**Surface energy and mean nearest-neighbour distance in a set of films that contain carbon**

This section reports calculated surface energy and mean nearest-neighbour distance for 9 films that contain carbon. All values come from MACE-MPA-0 calculations carried out in MACE.

```
crystal           crystal structure    film  surface energy (J/m²)  mean nearest-neighbour distance (Å)
TiC(001)                  rock salt   8.7 Å                  2.168                                2.102
ZrWC2(11-20)                  P-6m2   9.1 Å                  2.508                                2.133
LaLuCO(11-20)                   R3m   5.3 Å                  1.434                                2.281
Y2SeC(11-20)                   R-3m   7.4 Å                  1.295                                2.463
CrMo3C2N2(11-20)              P-3m1   4.2 Å                  2.124                                2.007
Nb2CN(100)                     Imm2   9.0 Å                  2.127                                2.154
Hf2Ta3C5(110)                I4/mmm   6.8 Å                  1.954                                2.194
TaNbCN(11-20)                  P3m1   6.0 Å                  2.352                                2.113
Ta2NbCN2(010)                  Amm2  13.8 Å                  2.515                                2.085
```

In terms of mean nearest-neighbour distance, Y2SeC(11-20) (2.463 Å) and CrMo3C2N2(11-20) (2.007 Å) mark the two ends of the range. Taken as a whole, the table suggests that a smaller mean nearest-neighbour distance usually accompanies a higher surface energy. One departure from the trend involves ZrWC2(11-20) and CrMo3C2N2(11-20). The surface energy is 2.508 J/m² for ZrWC2(11-20) and 2.124 J/m² for CrMo3C2N2(11-20), whereas the mean nearest-neighbour distance is 2.133 Å and 2.007 Å respectively, so the mean nearest-neighbour distance of ZrWC2(11-20) is larger despite its higher surface energy.